Calculated maximum atomic spin moments of crystals that contain fluorine

The following table summarizes the maximum atomic spin moments of 8 crystals that contain fluorine, as calculated with VASP at the r2SCAN level. The structures used here were obtained from a preceding relaxation with PBE+U. The values of the mean atomic mass follow from the formula of each crystal and are not computed quantities.

| crystal | max. spin moment of an atom (μB) | mean atomic mass (u) |
|---|---|---|
| Na6Ti2VF18 (P-3m1) | 1.0 | 23.21 |
| Cs4NiCu3F12 (Im-3m) | 1.7 | 50.45 |
| Rb2NaVF6 (I4/mmm) | 1.9 | 35.89 |
| Rb2KMnF7 (P4/mbm) | 2.8 | 36.18 |
| MnCr2Ag6F18 (P-3m1) | 2.9 | 42.52 |
| K3Mn2F9 (P1) | 3.7 | 28.44 |
| InFeCu2F7 (Imma) | 3.7 | 39.16 |
| CsZrFeF7 (Cmcm) | 3.7 | 41.30 |

No clear relation between the maximum atomic spin moment and the mean atomic mass is apparent in this table.